Calculated density and volume per atom of 14 crystals with the zinc-blende structure are given below. Method: BLYP. Program: GPAW. The mean atomic mass is not a calculated result. It follows from the formula.

```
crystal	mean atomic mass (u)	density (g/cm³)	volume per atom (Å³)
HgSe	139.8	7.01	33.1
GaSb	95.7	4.98	31.9
CdSe	95.7	5.06	31.4
InAs	94.9	5.01	31.5
InP	72.9	4.35	27.8
BeTe	68.3	4.79	23.7
ZrC	51.6	5.09	16.9
AlAs	51.0	3.47	24.4
GaP	50.3	3.76	22.2
GaF	44.4	3.18	23.2
BP	20.9	2.85	12.2
BeS	20.5	2.28	14.9
SiC	20.0	3.08	10.8
BN	12.4	3.41	6.0
```

Of the crystals listed, HgSe has the largest volume per atom and BN the smallest. In most cases, the larger the volume per atom, the higher the mean atomic mass. One exception: GaF, with volume per atom 23.2 Å³, has a mean atomic mass of 44.4 u, while ZrC, with volume per atom 16.9 Å³, has 51.6 u. So GaF has the larger volume per atom but its mean atomic mass is lower.